### Results for crystals with the cubic perovskite structure: density, minimum direct gap and effective electron mass

The density, minimum direct gap and effective electron mass of 9 crystals with the cubic perovskite structure were computed with MS2. GPAW was used for all runs, and the table shows the results.

```
crystal  density (g/cm³)  minimum direct gap (eV)  electron mass (mₑ)
TlPbI3             5.425                      1.2               0.151
BaSnO3             7.151                      1.7               0.171
HfSnO3             8.235                      1.7               0.238
SnPbO3             9.231                      3.1               0.264
KZnF3              3.992                      5.9               0.440
SrHfO3             7.462                      4.3               0.481
BaZrO3             6.206                      3.8               0.496
CaHfO3             6.490                      4.3               0.504
KMgF3              3.134                      8.1               0.511
```

At the top of the range in effective electron mass is KMgF3, with 0.511 mₑ. At the bottom is TlPbI3, with 0.151 mₑ. The effective electron mass and the minimum direct gap tend to rise together. A larger effective electron mass usually comes with a larger minimum direct gap. An exception to the trend: BaZrO3 has a larger effective electron mass than KZnF3 (0.496 mₑ against 0.440 mₑ), but a smaller minimum direct gap (3.8 eV against 5.9 eV). Compare CaHfO3 (effective electron mass 0.504 mₑ, minimum direct gap 4.3 eV) with KMgF3 (effective electron mass 0.511 mₑ, minimum direct gap 8.1 eV). The effective electron masses nearly match, the minimum direct gaps do not.